# Table of formation energy and maximum atomic spin moment for crystals of space group F-43m

PBEsol calculations in GPAW 26.7.0 give the formation energy and maximum atomic spin moment of the 14 crystals of space group F-43m listed here. The mean atomic mass follows directly from each formula.

```
crystal,formation energy (eV/atom),max. spin moment of an atom (μB),mean atomic mass (u)
MnAgPtPb,0.1284,3.9,141.27
SrCaTaFeO6,-2.5841,3.7,46.05
MnGaAgPt,-0.1916,3.6,106.90
CrFeCoAg,0.5694,2.8,68.66
CrCdFeCo,0.5091,2.6,69.80
CaNbCrPbO6,-2.3436,2.5,48.82
CoNi2Pd,0.1715,2.0,70.68
CaRuPbBiO6,-1.3054,1.9,65.33
CoNi2Cu,0.1558,1.7,59.97
MgCo4NiO8,-1.2844,1.2,31.91
SrLiTiH6,-0.2029,0.6,16.50
AlNiRhRu,-0.2957,0.5,72.41
Co5C8,1.1855,0.2,30.06
NbNi4Sn,-0.2221,0.2,74.40
```

Co5C8 has the highest formation energy, 1.1855 eV/atom, and SrCaTaFeO6 the lowest, -2.5841 eV/atom. The mean atomic mass does not follow the formation energy in any clear way here. The mean formation energy is -2.0777 eV/atom among the 3 crystals that contain calcium and 0.0475 eV/atom among the rest.